Using VASP with rev-vdW-DF2, we computed band gap and bulk modulus for 6 crystals that contain tellurium. The values follow.

| crystal | structure | band gap (eV) | bulk modulus (GPa) |
|---|---|---|---|
| Ge3Te2Se | P3m1 | 0.57 | 38.43 |
| InSiTe3 | P-31m | 0.22 | 26.52 |
| Pb4TeSe3 | Pm-3m | 0.21 | 47.36 |
| HfTe2 | CdI2 type | 0.00 | 28.76 |
| WSnTe4 | P-6m2 | 0.00 | 32.79 |
| TiTe2 | CdI2 type | 0.00 | 35.22 |

Across these crystals, the band gap says little about the bulk modulus.